## A table of minimum direct gaps for crystals of space group P4/nmm

We run PBEsol+D3(BJ) calculations in GPAW on 7 crystals of space group P4/nmm and collect their minimum direct gaps in the table below. The crystal structures were relaxed beforehand, with PBE+D3(BJ). The mean atomic mass comes straight from the formula. It is not an output of the calculations.

```
crystal,minimum direct gap (eV),mean atomic mass (u)
BiClO,2.8,86.8
CaHBr,3.8,40.3
LiHO,4.3,8.0
CaBiS2F,0.7,66.4
CdSnO2,1.3,65.8
ZnSnO2,1.4,54.0
BaSnF4,3.5,55.3
```

A rough rule holds in this set. A higher mean atomic mass tends to come with a smaller minimum direct gap. Treat it as a tendency only. The trend does not hold for every pair. Compare BiClO with CdSnO2. The mean atomic mass of BiClO is 86.8 u, that of CdSnO2 is 65.8 u. But the minimum direct gap of BiClO is larger, at 2.8 eV against 1.3 eV. For LiHO the minimum direct gap is 4.3 eV. No crystal in the table goes above that. For CaBiS2F it is 0.7 eV, and none goes below.